Crystals that contain sulfur and their computed density of states at the Fermi level and density of states near the Fermi level

This table covers 8 crystals that contain sulfur. The columns give density of states at the Fermi level and density of states near the Fermi level, calculated with LDA (VWN) using FLEUR MaX-R8.1. These calculations start from structures already relaxed with PBE+D3(BJ).

| crystal | structure | DOS at the Fermi level (states/eV per atom) | DOS within 0.2 eV of the Fermi level (states/eV per atom) |
|---|---|---|---|
| TiS2 | CdI2 type | 0.2 | 0.21 |
| InS | NiAs type | 0.3 | 0.34 |
| VPtS4 | P2/m | 0.4 | 0.44 |
| ReMoSe2S2 | P3m1 | 0.5 | 0.47 |
| InS | P6_3/mmc | 0.5 | 0.48 |
| TaS2 | R-3m | 0.5 | 0.49 |
| TaPtS4 | P2/m | 0.6 | 0.55 |
| VS2 | CdI2 type | 0.7 | 0.68 |

For the density of states at the Fermi level, TiS2 marks the low end of the table and VS2 the high end. The density of states at the Fermi level and the density of states near the Fermi level tend to rise together.